Effective electron mass and minimum direct gap of crystals that contain zirconium

The following table gives the effective electron mass and minimum direct gap for 6 crystals that contain zirconium. The values are results of LDA calculations run in GPAW 26.7.0. The geometries were not optimized with the present method. They had been relaxed with PBE+D3(BJ) in advance. The mean atomic mass in the table is not a calculated result but follows directly from the chemical formula.

```
crystal,electron mass (mₑ),minimum direct gap (eV),mean atomic mass (u)
ZrTiN2Cl2 (P2/m),1.3,1.52,40
ZrSn4Se2S8 (P3m1),0.5,0.97,65
ZrPtS4 (P2/m),0.4,0.71,69
ZrHf3S8 (P-3m1),0.5,0.75,74
ZrSn4S10 (P-3m1),0.5,1.36,59
SrZrBr2O2 (P4mm),0.9,1.95,62
```

Crystals with a larger minimum direct gap tend to have a larger effective electron mass as well, although the relation is not strict. A counterexample is provided by SrZrBr2O2 and ZrTiN2Cl2. The former has the larger minimum direct gap, 1.95 eV as opposed to 1.52 eV, but the smaller effective electron mass, 0.9 mₑ as opposed to 1.3 mₑ. Among the entries, SrZrBr2O2 has the largest minimum direct gap, at 1.95 eV, and ZrPtS4 has the smallest minimum direct gap, at 0.71 eV.